Calculated band gaps of crystals that contain oxygen

GPAW 26.7.0 calculations with HSE06@PBE supplied the band gaps of the 7 crystals that contain oxygen tabulated below. Relaxed structures served as input, obtained beforehand with PBE. Only the formula is needed for the mean atomic mass, which is therefore not a result of the calculations.

```
crystal,mean atomic mass (u),band gap (eV)
LaNbO4 (Cmmm),49.30,3.9
ZnBeO2 (P3m1),26.60,4.0
Be5CdO6 (Cm),21.12,4.2
LaY3Al4O12 (Im-3m),35.28,4.8
KLaZr2O6 (Pmm2),45.64,5.3
HfSiGe2O8 (P3),39.99,5.4
AlTlSiO4 (P6_3),46.21,5.7
```

The mean atomic mass gives little guide to the band gap here. Of the crystals listed, AlTlSiO4 has the largest band gap, 5.7 eV, and LaNbO4 the smallest, 3.9 eV.